Computed volume per atom, maximum zone-centre phonon frequency without LO shift and shear modulus for a set of crystals of three elements

For 11 crystals of three elements we collect here the volume per atom, maximum zone-centre phonon frequency without LO shift and shear modulus, obtained from calculations with PBEsol in VASP.

```
crystal            volume per atom (Å³)  max. phonon at Γ, no LO shift (cm⁻¹)  shear modulus (GPa)
CsYSe2 (R-3m)                    31.299                                203.14                 23.2
YbMg2Sb2 (P-3m1)                 27.435                                242.67                 29.6
GaIn4As5 (I-4)                   27.039                                240.69                 28.8
Na2CdPb (F-43m)                  24.829                                170.75                 13.9
HfTeF2 (P4/mmm)                  23.043                                448.29                 41.1
TaNbMo2 (Cmmm)                   16.324                                242.03                 81.3
Ta2Al5Rh (P4/mmm)                15.498                                344.31                 78.8
Sr3ZnO4 (Pm-3m)                  15.444                                354.12                 60.3
Ti2Al5Mo (P4/mmm)                15.325                                350.41                 67.6
GaRu2P (P2_1)                    13.455                                440.91                 85.7
AlInO3 (R-3c)                     9.957                                702.82                 76.4
```

There is a general tendency for the volume per atom to be smaller where the shear modulus is higher. One exception is TaNbMo2: its shear modulus of 81.3 GPa is higher than that of Ti2Al5Mo (67.6 GPa), but its volume per atom, 16.324 Å³, is larger than the 15.325 Å³ of Ti2Al5Mo. For YbMg2Sb2 and Na2CdPb, the shear modulus values are 29.6 GPa and 13.9 GPa, respectively, so YbMg2Sb2 has the higher shear modulus. Its volume per atom of 27.435 Å³ is nevertheless larger than the 24.829 Å³ of Na2CdPb, which again goes against the tendency.